Each row of the table is one of 15 crystals that contain iron. The columns give the density of states near the Fermi level, degree of spin polarisation near the Fermi level and maximum atomic spin moment from revPBE calculations. FLEUR was used for all of them. Structure relaxation was done separately, with PBE.

| crystal | structure | DOS within 0.2 eV of the Fermi level (states/eV per atom) | degree of spin polarisation (%) | max. spin moment of an atom (μB) |
|---|---|---|---|---|
| MnFeCo6 | P4/mmm | 1.36 | 23.1 | 2.61 |
| FeIr3 | Cu3Au type | 1.19 | 34.1 | 2.83 |
| Fe3Pt | Cu3Au type | 1.09 | 65.1 | 2.79 |
| FeNiPt2 | Pmmm | 1.04 | 49.4 | 3.11 |
| FeNiPdPt | Cmmm | 1.00 | 52.5 | 3.10 |
| LaFeSe3 | cubic perovskite | 0.96 | 70.1 | 2.56 |
| Fe3Co2Pt | Cmmm | 0.93 | 70.9 | 2.89 |
| FePd | R-3m | 0.91 | 68.8 | 2.98 |
| MnFePt6 | P4/mmm | 0.80 | 4.6 | 3.81 |
| Fe2Ni3Pt3 | Cmmm | 0.78 | 54.6 | 3.17 |
| Fe3Si | Pm-3n | 0.77 | 10.5 | 2.24 |
| Cr3Fe3Sn2 | P-6m2 | 0.69 | 24.2 | 2.25 |
| FePd | P4/mmm | 0.68 | 61.0 | 3.03 |
| Fe2CoNi2 | I4/mmm | 0.65 | 53.1 | 2.86 |
| Fe3NiPdPt | Pmm2 | 0.59 | 47.1 | 2.97 |

The highest density of states near the Fermi level in the table is that of MnFeCo6. The lowest is that of Fe3NiPdPt. There is no clear tendency linking the density of states near the Fermi level to the maximum atomic spin moment here. Compare Cr3Fe3Sn2 with FePd (P4/mmm). The density of states near the Fermi level is almost equal, 0.69 states/eV per atom against 0.68 states/eV per atom. The maximum atomic spin moment, however, is 2.25 μB against 3.03 μB.